# The degree of spin polarisation near the Fermi level and density of states near the Fermi level of crystals that contain titanium

The table below lists the calculated degree of spin polarisation near the Fermi level and density of states near the Fermi level of 10 crystals that contain titanium, obtained with WC in SIESTA. The structures used here come from a prior relaxation with PBE.

```
crystal            degree of spin polarisation (%)  DOS within 0.2 eV of the Fermi level (states/eV per atom)
TiFeSb4 (I422)                                28.5                                                       0.72
TiVO4 (I-4m2)                                 95.7                                                       0.53
LuScTi2O6 (P-3m1)                             46.3                                                       0.49
TiTaO4 (Cmmm)                                 50.5                                                       0.53
TiAl4Co2Mo (Pmm2)                             12.7                                                       0.90
Zr2TiS6 (Immm)                                55.0                                                       0.45
Zr2TiSe6 (Immm)                               64.8                                                       0.59
TiRuO4 (Cmmm)                                 36.2                                                       0.58
TiVO4 (Imm2)                                  95.2                                                       0.45
ZrTiNbO6 (P3m1)                               96.8                                                       0.46
```

Of all entries, ZrTiNbO6 shows the highest degree of spin polarisation near the Fermi level, 96.8 %, and TiAl4Co2Mo the lowest, 12.7 %. There is a general trend for the density of states near the Fermi level to be lower where the degree of spin polarisation near the Fermi level is higher. Not every crystal follows this pattern. Compare TiVO4 (I-4m2) and Zr2TiS6, whose degree of spin polarisation near the Fermi level values are 95.7 % and 55.0 %, respectively. Although the degree of spin polarisation near the Fermi level of TiVO4 (I-4m2) is higher, its density of states near the Fermi level (0.53 states/eV per atom) is higher than that of Zr2TiS6 (0.45 states/eV per atom). A similar case is Zr2TiSe6 compared with LuScTi2O6. Although the degree of spin polarisation near the Fermi level of Zr2TiSe6 is higher (64.8 % versus 46.3 %), its density of states near the Fermi level is higher, at 0.59 states/eV per atom compared with 0.49 states/eV per atom. Taken as a group, the 6 crystals that contain oxygen show a mean degree of spin polarisation near the Fermi level of 70.1 %. For the remaining crystals the mean is 40.2 %.

Not all of these crystals need be possible to make, and calculations of this kind cannot settle the question. Some exist only on paper.